### Films with (10-10) faces: ionisation energy and electron affinity

This entry lists 8 films with (10-10) faces together with their ionisation energy and electron affinity, which I obtained from PBEsol+D3(BJ) calculations in GPAW. I used structures relaxed with PBEsol as input for these calculations.

| crystal | crystal structure | film | ionisation energy (eV) | electron affinity (eV) |
|---|---|---|---|---|
| GaN(10-10) | wurtzite | 5.5 Å | 5.8 | 3.819 |
| MgO(10-10) | wurtzite | 11.4 Å | 5.5 | 2.720 |
| ZnBe3Cd2Te3Se3(10-10) | P31m | 18.3 Å | 5.4 | 3.786 |
| AlAs(10-10) | wurtzite | 10.4 Å | 5.3 | 3.765 |
| Ga3Sb2P(10-10) | – | 11 Å, P at the surface | 4.9 | 4.482 |
| SiC(10-10) | P6_3mc | 10.7 Å, H-capped | 4.9 | 2.345 |
| GaSb(10-10) | wurtzite | 14.9 Å | 4.3 | 3.893 |
| Ca3Ag3AsP2(10-10) | P-62m | 18.1 Å | 2.4 | 2.388 |

In this set the ionisation energy does not follow the electron affinity in any clear way. In this set the electron affinity is smallest for SiC(10-10) (2.345 eV) and largest for Ga3Sb2P(10-10) (4.482 eV). SiC(10-10) and Ca3Ag3AsP2(10-10) are almost equal in electron affinity, at 2.345 eV and 2.388 eV. Their ionisation energies, 4.9 eV and 2.4 eV, are not. The 3 crystals that contain gallium have a mean electron affinity of 4.065 eV, the others one of 3.001 eV.